### Band gap, maximum atomic spin moment, ionisation energy and electron affinity for a set of films that contain oxygen

This table contains band gap, maximum atomic spin moment, ionisation energy and electron affinity of 6 films that contain oxygen. The values come from HSE06 calculations run in the unnamed plane-wave code. Relaxation of the structures had been done separately with PBEsol.

```
crystal            crystal structure                   film  band gap (eV)  max. spin moment of an atom (μB)  ionisation energy (eV)  electron affinity (eV)
HfVO4(001)                      P2_1                  5.0 Å            2.1                             0.832                     4.6                    2.55
Sr2Fe2Se2OF2(100)             I4/mmm                  4.0 Å            1.8                             3.466                     5.1                    3.28
Gd2O3(11-20)                   P-3m1                  3.7 Å            3.7                             6.881                     5.2                    1.40
MoO2(111)                          –  8 Å, O at the surface            2.4                             1.438                     6.0                    3.59
TaCrO4(100)                   Pmn2_1                  9.1 Å            2.8                             2.383                     6.7                    3.87
GdNbO4(001)                   I4_1/a                  5.5 Å            5.7                             6.912                     8.2                    2.42
```

GdNbO4(001) has the largest band gap, at 5.7 eV. Sr2Fe2Se2OF2(100) has the smallest, at 1.8 eV. A higher ionisation energy mostly goes with a larger band gap in this table. The tendency does not hold for Sr2Fe2Se2OF2(100) compared with HfVO4(001). With ionisation energy values of 5.1 eV and 4.6 eV, their band gaps are 1.8 eV and 2.1 eV, so the band gap of Sr2Fe2Se2OF2(100) is smaller.